### Computed minimum optical phonon frequency, mean nearest-neighbour distance, formation energy and maximum zone-centre phonon frequency without LO shift of crystals that contain molybdenum

The table below lists minimum optical phonon frequency, mean nearest-neighbour distance, formation energy and maximum zone-centre phonon frequency without LO shift for 15 crystals that contain molybdenum. All values were calculated with PET-OMat-S in UPET.

```
crystal      structure  min. optical phonon at Γ (cm⁻¹)  mean nearest-neighbour distance (Å)  formation energy (eV/atom)  max. phonon at Γ, no LO shift (cm⁻¹)
Zr2TiMoB8         Pmmm                           174.98                                2.016                       -0.84                                 790.1
CrMo3N2           C2/m                            82.41                                2.038                       -0.27                                 614.0
Ti4MoN5           R-3m                           106.60                                2.125                       -1.47                                 562.4
Ta2Nb2MoC5        Imm2                            63.92                                2.207                       -0.44                                 637.1
Pt2IrMo3Si3       P3m1                            33.26                                2.511                       -0.15                                 344.4
TiMoSi2           R-3m                           120.20                                2.513                       -0.14                                 384.0
TiNi4Mo           C2/m                           133.36                                2.551                       -0.25                                 273.7
Mn5Mo3          P4/mmm                            73.39                                2.551                        0.10                                 251.6
TiCu2Mo           Pmmm                           109.72                                2.610                        0.07                                 257.4
Co2NiMo3          Cmmm                           146.88                                2.628                        0.02                                 237.0
In2FeCu4Mo        R-3m                            68.66                                2.636                        0.27                                 198.7
TiAlCoMo         F-43m                           108.05                                2.650                       -0.02                                 326.5
NbCoRuMo          Pmmm                            72.17                                2.699                        0.00                                 255.6
TiIr4Mo          F-43m                          -106.73                                2.707                       -0.08                                 288.5
NbRu6Mo         P4/mmm                           117.54                                2.714                       -0.06                                 195.2
```

The formation energy ranges from -1.47 eV/atom for Ti4MoN5 to 0.27 eV/atom for In2FeCu4Mo. Crystals with a higher maximum zone-centre phonon frequency without LO shift mostly have a lower formation energy. TiCu2Mo and NbRu6Mo go against this. TiCu2Mo has the higher maximum zone-centre phonon frequency without LO shift (257.4 cm⁻¹ against 195.2 cm⁻¹), yet its formation energy is higher: 0.07 eV/atom against -0.06 eV/atom. The table lists imaginary frequencies as negative numbers. If one appears, the structure is not stable in this form.